The values of mean nearest-neighbour distance, density, bulk modulus and shear modulus in this table are calculated, not measured. They come from PET-OMat-S runs in UPET 0.3.1 for 10 crystals that contain manganese.

\begin{tabular}{lrrrrr}
\hline
crystal & structure & mean nearest-neighbour distance (Å) & density (g/cm³) & bulk modulus (GPa) & shear modulus (GPa) \\
\hline
MnNi2Pt & Cmmm & 2.601 & 11.95 & 186.04 & 83.72 \\
MnNi5PtRu & Immm & 2.537 & 10.99 & 185.17 & 84.33 \\
Mn3Co3AsP2 & P-62m & 2.303 & 7.41 & 168.40 & 76.36 \\
MnRhS4 & P2\_1/c & 2.263 & 5.53 & 157.24 & 124.43 \\
Mn2AsP & P2\_1/c & 2.306 & 6.84 & 156.45 & 94.75 \\
Mn2InNi4Sb & R-3m & 2.591 & 8.74 & 133.27 & 29.25 \\
Sr2VMnO6 & P4/mmm & 2.069 & 5.21 & 126.24 & 79.86 \\
Sr2MnTeO6 & C2/m & 2.095 & 5.57 & 118.59 & 47.23 \\
MnFePb4Te2Se4 & P3m1 & 2.929 & 7.59 & 45.81 & 19.32 \\
MnZn3Te3Se & Amm2 & 2.593 & 5.19 & 43.84 & 17.82 \\
\hline
\end{tabular}

Sorting by bulk modulus roughly sorts by shear modulus in the same direction. The match is not exact. Compare MnNi2Pt with MnRhS4. The bulk modulus of MnNi2Pt is higher, at 186.04 GPa versus 157.24 GPa. Its shear modulus, at 83.72 GPa versus 124.43 GPa, is lower all the same.

Mn3Co3AsP2 and Mn2AsP form a further exception. Mn3Co3AsP2 has the higher bulk modulus, 168.40 GPa against 156.45 GPa, yet its shear modulus is lower, 76.36 GPa against 94.75 GPa. Split the table into the 3 crystals that contain tellurium and the rest. The mean shear modulus is 28.12 GPa for the first group and 81.81 GPa for the second. Some of these crystals exist only on paper. The calculations do not tell which of them can be made.